Results for point defects in crystals that contain niobium: gap between filled and empty levels and maximum atomic spin moment

Calculations with PBE in CP2K 2026.2 were made for 8 point defects in crystals that contain niobium, and the gap between filled and empty levels and maximum atomic spin moment obtained from them are listed below. The atomic positions and cells had been relaxed with PBEsol before the present calculations were made.

| crystal | crystal structure | defect | gap between filled and empty levels (eV) | max. spin moment of an atom (μB) |
|---|---|---|---|---|
| Y2TaNbO8 | C2 | far pair of N dopants, cell of 24 atoms | 0.403 | 0.81 |
| YNbO4 | P2/c | 12.5% N | 0.274 | 0.70 |
| Ba4Nb2O9 | P6_3/m | Ba vacancy (site 3 of 3), cell of 29 atoms | 0.104 | 0.28 |
| NaLiNb2O6 | R3 | 8.33% N | 0.025 | 0.83 |
| NbAlO4 | Pnc2 | Nb-on-Al antisite, cell of 48 atoms | 0.000 | 0.89 |
| Li2TaNbO6 | R3 | Ti-doped, cell of 40 atoms | 0.000 | 0.11 |
| LiNbO3 | R3c | Nb vacancy, cell of 39 atoms | 0.000 | 1.02 |
| Li7NbO6 | R3 | Hg-doped, cell of 28 atoms | 0.000 | 0.48 |

The 4 crystals that contain lithium had a mean gap between filled and empty levels of 0.006 eV, the others one of 0.195 eV. The values of the maximum atomic spin moment were scattered without a clear pattern when set against the gap between filled and empty levels.